This entry records surface energy, band gap, ionisation energy and electron affinity of 14 films that contain barium. The values were calculated with PBE, using VASP.

\begin{tabular}{lrrrrrr}
\hline
crystal & crystal structure & film & surface energy (J/m²) & band gap (eV) & ionisation energy (eV) & electron affinity (eV) \\
\hline
Ba2MnO3(001) & C2/c & 12.7 Å & 0.62 & 0.6 & 2.18 & 1.62 \\
Ba2PdO3(010) & Immm & 4.1 Å & 0.64 & 0.7 & 3.02 & 2.31 \\
Ba3ZnP2S(110) & P4/mmm & 13.2 Å & 0.31 & 0.4 & 3.32 & 2.90 \\
BaCd2Sb2(10-11) & P-3m1 & 7.5 Å & 0.25 & 0.7 & 3.77 & 3.12 \\
BaMnO3(11-20) & P6\_3/mmc & 5.8 Å & 0.72 & 0.4 & 4.14 & 3.71 \\
BaGa2As2(010) & P2\_1/c & 20.2 Å & 0.74 & 0.6 & 4.17 & 3.55 \\
BaFe2P2O8(100) & P-1 & 4.0 Å & 0.42 & 0.8 & 4.87 & 4.03 \\
BaS2(010) & C2/c & 4.8 Å & 0.38 & 1.9 & 5.23 & 3.32 \\
BaAg2SnSe4(010) & I222 & 3.9 Å & 0.17 & 1.8 & 5.67 & 3.90 \\
BaCl2(110) & fluorite & 12.9 Å & 0.25 & 4.7 & 6.13 & 1.38 \\
BaSrF4(11-20) & R-3m & 6.4 Å & 0.46 & 5.2 & 6.13 & 0.97 \\
BaClF(100) & P4/nmm & 8.9 Å & 0.36 & 5.1 & 6.39 & 1.26 \\
BaI2(001) & Pnma & 5.4 Å & 0.03 & 4.2 & 6.72 & 2.52 \\
BaWO4(001) & I4\_1/a & 9.7 Å & 0.34 & 4.5 & 6.94 & 2.45 \\
\hline
\end{tabular}

On the whole, a larger band gap went with a higher ionisation energy in this table. The comparison of Ba2PdO3(010) with BaMnO3(11-20) ran the other way. With 0.7 eV against 0.4 eV, Ba2PdO3(010) had the larger band gap, yet its ionisation energy of 3.02 eV was lower than the 4.14 eV of BaMnO3(11-20). Another exception was found for BaSrF4(11-20) and BaWO4(001). The band gap of BaSrF4(11-20) was larger (5.2 eV against 4.5 eV for BaWO4(001)), but its ionisation energy of 6.13 eV was lower than the 6.94 eV of BaWO4(001). The highest ionisation energy was found for BaWO4(001), at 6.94 eV. The lowest ionisation energy was that of Ba2MnO3(001), at 2.18 eV.